Listed below are the mean nearest-neighbour distance and density of 10 crystals of space group Immm, as obtained from calculations at the SevenNet-0+D3(BJ) level with SevenNet 0.13.0. The mean atomic mass is determined by the formula of each crystal and is therefore independent of the calculations.

```
crystal	mean atomic mass (u)	mean nearest-neighbour distance (Å)	density (g/cm³)
Li2CuO2	21.9	1.915	3.777
Mg4ZnO5	24.3	2.100	4.273
Sc6AlN7	28.2	2.175	4.353
YSc6N7	32.6	2.229	4.630
Sc6InN7	34.5	2.230	5.041
Mg6SiGe2	35.5	2.720	2.820
HfSiGe2O8	40.0	1.861	6.685
Y2InN3	55.8	2.398	6.630
Hf2GeSnO8	56.4	1.981	7.970
Cd2HgF6	59.9	2.361	7.202
```

In the majority of cases, the crystals of higher mean atomic mass are also those of higher density. One departure from the trend concerns Mg6SiGe2 and Sc6AlN7. With 35.5 u against 28.2 u, Mg6SiGe2 has the higher mean atomic mass, but its density (2.820 g/cm³) is lower than that of Sc6AlN7 (4.353 g/cm³). The heavier atoms of Mg6SiGe2 are offset by the volume they occupy, 20.885 Å³ per atom against 10.757 Å³ for Sc6AlN7. For this reason Mg6SiGe2 is the less dense crystal. With a density of 7.970 g/cm³, Hf2GeSnO8 stands at the top of the set. Mg6SiGe2 stands at the bottom, with 2.820 g/cm³.